Comparing density of states near the Fermi level and Fermi velocity in crystals that contain nickel

The table below collects the density of states near the Fermi level and Fermi velocity for 11 crystals that contain nickel, computed with RPBE in SIESTA. Before any of these calculations, the crystal structures had been relaxed with PBEsol, which is another method. As for the mean atomic mass, that's read straight off the formula rather than computed.

| crystal | DOS within 0.2 eV of the Fermi level (states/eV per atom) | mean atomic mass (u) | mean Fermi velocity (×10⁵ m/s) |
|---|---|---|---|
| Mn2CoNi (P2/m) | 1.591 | 57 | 2.54 |
| TiNi (CsCl type) | 1.355 | 53 | 3.46 |
| NiRu (P4/mmm) | 1.310 | 80 | 3.88 |
| Co2NiRh (R-3m) | 1.246 | 70 | 3.04 |
| CoNiRu2 (P2/m) | 1.238 | 80 | 3.63 |
| ZrNi (CsCl type) | 1.122 | 75 | 4.42 |
| Fe2CoNi (P2/m) | 0.876 | 57 | 2.88 |
| MnInNi2 (Heusler) | 0.661 | 72 | 4.67 |
| GaNi (CsCl type) | 0.431 | 64 | 6.94 |
| AlNi (CsCl type) | 0.421 | 43 | 6.88 |
| NiRuSi2 (P4/mmm) | 0.346 | 54 | 4.71 |

Nothing in the table has a density of states near the Fermi level above that of Mn2CoNi, 1.591 states/eV per atom, or below that of NiRuSi2, 0.346 states/eV per atom. Most of the time, the crystal with the higher density of states near the Fermi level is the one with the lower Fermi velocity.

One exception is NiRu against Fe2CoNi: NiRu has the higher density of states near the Fermi level (1.310 states/eV per atom against 0.876 states/eV per atom), yet its Fermi velocity is higher, 3.88 ×10⁵ m/s against 2.88 ×10⁵ m/s. Averaging the density of states near the Fermi level over the 4 crystals that contain cobalt gives 1.238 states/eV per atom. Over the others it gives 0.807 states/eV per atom.